Calculated net spin moments per atom for 8 crystals of space group R3m follow. Method: PBE+D3(BJ), program: VASP. Atomic masses were taken from the formulas. They are not calculation output.

```
crystal    mean atomic mass (u)  net moment per atom (μB)
NiIBr                        88                      0.00
MgCuPI                       61                      0.07
Mg2CuHgO4                    47                      0.13
VS2                          38                      0.25
VTeSe                        86                      0.26
ErAuH2F2                     67                      0.47
MnGa2S4                      46                      0.62
MnInBiTe4                   127                      0.66
```

No clear link between net spin moment per atom and mean atomic mass appears in these data. MnInBiTe4 has the largest net spin moment per atom, 0.66 μB. NiIBr has the smallest, 0.00 μB.

Calculations like these say nothing about synthesis. Some of the crystals listed exist only on paper.